Density and volume per atom computed for crystals that contain bismuth

The table listed the density and volume per atom of 10 crystals that contain bismuth, calculated with PET-MAD-S 1.6+D3(BJ) in UPET. Unlike the other columns, the mean atomic mass was derived from the formula rather than calculated.

| crystal | structure | density (g/cm³) | mean atomic mass (u) | volume per atom (Å³) |
|---|---|---|---|---|
| Cs2AgBiCl6 | I4/mmm | 4.25 | 79.5 | 31.0 |
| NaBiS2 | P4/mmm | 5.49 | 74.0 | 22.4 |
| NaBiF4 | R-3m | 5.80 | 51.3 | 14.7 |
| AlInBiAs | Pmm2 | 5.98 | 106.4 | 29.6 |
| Al2InBi3 | I-4m2 | 6.53 | 132.6 | 33.7 |
| ScBiTe2Se | R3m | 6.61 | 117.6 | 29.6 |
| BiI | C2/m | 6.86 | 167.9 | 40.7 |
| GaBiTeSe2 | R3m | 6.95 | 112.8 | 27.0 |
| Bi3SbTe6 | Cm | 7.29 | 151.4 | 34.5 |
| Bi5SbTe6 | P3m1 | 7.79 | 161.0 | 34.3 |

Crystals with a higher mean atomic mass tended to have a higher density as well. The tendency did not hold for Cs2AgBiCl6 and NaBiF4. With a higher mean atomic mass (79.5 u against 51.3 u), Cs2AgBiCl6 nevertheless had the lower density of the two (4.25 g/cm³ against 5.80 g/cm³).

Although its atoms were heavier, Cs2AgBiCl6 was less dense than NaBiF4, because its volume per atom was larger: 31.0 Å³ against 14.7 Å³. Al2InBi3 and GaBiTeSe2 likewise did not follow the tendency: with 132.6 u against 112.8 u, Al2InBi3 had the higher mean atomic mass, while its density was lower, at 6.53 g/cm³ against 6.95 g/cm³ for GaBiTeSe2. Al2InBi3 was the less dense of the two even though its atoms were heavier than those of GaBiTeSe2. The reason was that they took up more room, with a volume per atom of 33.7 Å³ against 27.0 Å³.